For 10 films that contain selenium, the minimum direct gap and mean nearest-neighbour distance shown below come from calculations with r2SCAN, run in VASP.

```
crystal,crystal structure,film,minimum direct gap (eV),mean nearest-neighbour distance (Å)
Zn2TeSe(11-20),R3m,8.3 Å,2.214,2.46
InAgSe2(11-20),R-3m,3.9 Å,2.743,2.48
ZnCdTeSe(11-20),R3m,4.3 Å,2.491,2.49
ZnHgTeSe(11-20),P3m1,8.6 Å,1.411,2.51
Li2Se(111),antifluorite,6.9 Å,3.797,2.55
MgPbSeS(11-20),P-6m2,5.9 Å,0.891,2.63
Tl3AsSe3(11-20),R3m,4.9 Å,2.059,2.66
TlSe(101),I4/mcm,8.1 Å,1.336,2.75
KHgSe(001),C2/m,14.5 Å,1.210,2.94
Pb6Te5Se(10-10),P-3m1,3.9 Å,0.698,2.95
```

Looking at minimum direct gap alone, Li2Se(111) leads with 3.797 eV, and Pb6Te5Se(10-10) trails with 0.698 eV. By and large, the larger the mean nearest-neighbour distance, the smaller the minimum direct gap. The tendency has exceptions, among them Li2Se(111) and Zn2TeSe(11-20). Although the mean nearest-neighbour distance of Li2Se(111) is larger, at 2.55 Å against 2.46 Å, its minimum direct gap is larger: 3.797 eV against 2.214 eV. TlSe(101) and MgPbSeS(11-20) break the pattern too: TlSe(101) has the larger mean nearest-neighbour distance of the two (2.75 Å against 2.63 Å), yet its minimum direct gap of 1.336 eV is larger than the 0.891 eV of MgPbSeS(11-20).